For 12 crystals of four elements, the minimum direct gaps were calculated with SCAN in VASP. The values are collected in the following table. The structures were taken from an earlier relaxation with PBEsol. The mean atomic mass follows from the chemical formula, so it does not depend on the calculations.

| crystal | structure | mean atomic mass (u) | minimum direct gap (eV) |
|---|---|---|---|
| ScAlInN3 | Imm2 | 38.1 | 2.58 |
| TiAl2PbO6 | P4/mmm | 40.5 | 1.11 |
| AlGa3As3P | Pm | 61.5 | 1.36 |
| AlInCu2O4 | P-3m1 | 41.6 | 1.81 |
| CaSn2PbO6 | P4/mmm | 58.1 | 3.24 |
| LaYAl2O6 | I-42m | 37.8 | 4.22 |
| Hg2Pb2Te3Se | Pm | 159.7 | 0.34 |
| LiHf2BiO6 | I-42m | 66.9 | 2.60 |
| Ba2SrTi3O9 | Cm | 43.3 | 2.74 |
| CsRbTeI6 | F-43m | 123.0 | 1.74 |
| Rb2CdPbCl6 | P4/mmm | 70.3 | 2.73 |
| K2S3N2O3 | Pm | 25.0 | 1.39 |

Within this set, the mean atomic mass does not follow the minimum direct gap in any clear way. The minimum direct gap ranges from 0.34 eV for Hg2Pb2Te3Se to 4.22 eV for LaYAl2O6.